This table contains calculated values of shear modulus and band gap for 14 crystals that contain cadmium. The calculations used RPBE and were carried out in SIESTA.

```
crystal              structure  shear modulus (GPa)  band gap (eV)
BeCdSeS                   P3m1                 22.8           1.10
TiCdSO2                 P4/mmm                 59.2           0.00
CdS                zinc blende                 17.1           1.25
RbCdF3        cubic perovskite                 18.4           3.36
ScCd                 CsCl type                 33.9           0.00
Mg2Zn3Cd2Se7               R3m                 18.6           1.08
Cd2SeS                   P-4m2                 16.2           0.91
Rb2CdHgF6                Fm-3m                 19.3           2.10
MgCd3Se2S2                P3m1                 14.8           1.22
Cd2TeS                     R3m                 13.7           0.16
CsCdCl3       cubic perovskite                 13.2           1.77
ZnCdSeS                    R3m                 17.9           1.28
CdPb2S3                  P-3m1                 23.4           1.01
MgCd3                    P-6m2                 10.8           0.00
```

Of all entries, TiCdSO2 has the highest shear modulus, 59.2 GPa, and MgCd3 the lowest, 10.8 GPa. Shear modulus and band gap do not follow each other in any evident way here. The shear modulus is almost equal for RbCdF3 (18.4 GPa) and Mg2Zn3Cd2Se7 (18.6 GPa). The band gap, however, differs clearly: 3.36 eV against 1.08 eV.

RPBE usually underestimates band gaps relative to measurement. Synthesizability is outside the scope of these calculations, and some of the crystals exist only on paper.